What follows are the calculated surface energy and mean nearest-neighbour distance of 11 films with (010) faces that contain nitrogen. The method was PET-OMAD-S, and the program was UPET.

| crystal | crystal structure | film | surface energy (J/m²) | mean nearest-neighbour distance (Å) |
|---|---|---|---|---|
| GaAlN2(010) | Cm | 4.7 Å | 2.15 | 1.8435 |
| MgGeN2(010) | Pna2_1 | 16.6 Å | 1.77 | 1.8928 |
| ScAlN2(010) | C2/m | 4.5 Å | 3.06 | 1.9904 |
| ZrTi3N4(010) | C2/m | 7.6 Å | 2.90 | 2.0246 |
| Ta5NbC3N3(010) | Amm2 | 13.6 Å | 3.42 | 2.0636 |
| HfTi2N3(010) | Immm | 4.4 Å | 1.42 | 2.0779 |
| ZrTi2N3(010) | Immm | 8.8 Å | 1.31 | 2.0857 |
| Hf2CN(010) | Pmmn | 4.6 Å | 1.71 | 2.1527 |
| Zr2HfTiN2(010) | Amm2 | 15.2 Å | 2.10 | 2.1536 |
| YSc3InN5(010) | Imm2 | 4.6 Å | 1.07 | 2.1755 |
| Sc3In2N5(010) | Immm | 6.9 Å | 1.06 | 2.2219 |

Ta5NbC3N3(010) has the highest surface energy in the table. The lowest belongs to Sc3In2N5(010). Look down the table, and a pattern appears. A larger mean nearest-neighbour distance generally goes with a lower surface energy. Compare Ta5NbC3N3(010) with GaAlN2(010). The mean nearest-neighbour distance is 2.0636 Å for Ta5NbC3N3(010) and 1.8435 Å for GaAlN2(010). The surface energy is 3.42 J/m² for Ta5NbC3N3(010) and 2.15 J/m² for GaAlN2(010). So Ta5NbC3N3(010) has the larger mean nearest-neighbour distance but the higher surface energy. A similar mean nearest-neighbour distance does not guarantee a similar surface energy. Ta5NbC3N3(010) and HfTi2N3(010) show this, with mean nearest-neighbour distance values of 2.0636 Å and 2.0779 Å but surface energy values of 3.42 J/m² and 1.42 J/m².